Table of outward shift of the neighbours and gap between filled and empty levels for tellurium vacancies in crystals that contain tellurium

VASP calculations at the PBEsol level gave the outward shift of the neighbours and gap between filled and empty levels of the 13 tellurium vacancies in crystals that contain tellurium listed here.

| crystal | crystal structure | defect | mean outward shift of neighbours (Å) | gap between filled and empty levels (eV) |
|---|---|---|---|---|
| MgTe | Imm2 | Te vacancy, +0.5% biaxial strain in the (110) plane, cell of 31 atoms | −0.392 | 1.821 |
| BiSbTe2Se | Cm | Te vacancy (site 4 of 4), cell of 29 atoms | −0.127 | 0.202 |
| Zn2Hg2Te3S | Pm | Te vacancy (site 2 of 3), cell of 31 atoms | −0.481 | 0.436 |
| HgCdTe2 | R3m | Te vacancy (next to 3 Cd and 1 Hg), cell of 31 atoms | −0.271 | 0.179 |
| Cd3Te2Se | P3m1 | Te vacancy (site 1 of 4), cell of 35 atoms | −0.462 | 0.386 |
| Zn2HgTe2Se | P3m1 | Te vacancy (next to 3 Hg and 1 Zn), cell of 23 atoms | −0.387 | 0.185 |
| ZnHg4Te5 | R3m | Te vacancy (site 4 of 5), cell of 29 atoms | −0.041 | 0.000 |
| PbTe | I4/mmm | Te vacancy, +1% biaxial strain in the (001) plane, cell of 31 atoms | −0.105 | 0.121 |
| Pb3TeSe2 | Immm | Te vacancy, cell of 29 atoms | −0.112 | 0.194 |
| Ge3SnTe2Se2 | Pm | Te vacancy (site 2 of 2), cell of 31 atoms | −0.223 | 0.000 |
| Bi3SbTe3Se3 | – | Te vacancy (next to 5 Bi and 1 Sb), sheet, cell of 19 atoms | −0.151 | 0.000 |
| GeTe | R3m | Te vacancy, cell of 31 atoms | −0.515 | 0.241 |
| NiTe2 | Pa-3 | Te vacancy, cell of 23 atoms | 0.132 | 0.000 |

Where the gap between filled and empty levels is larger, the outward shift of the neighbours is mostly smaller. The Te vacancy in MgTe runs against this: its gap between filled and empty levels is larger than that of the Te vacancy in GeTe (1.821 eV against 0.241 eV), but its outward shift of the neighbours is larger (−0.392 Å against −0.515 Å).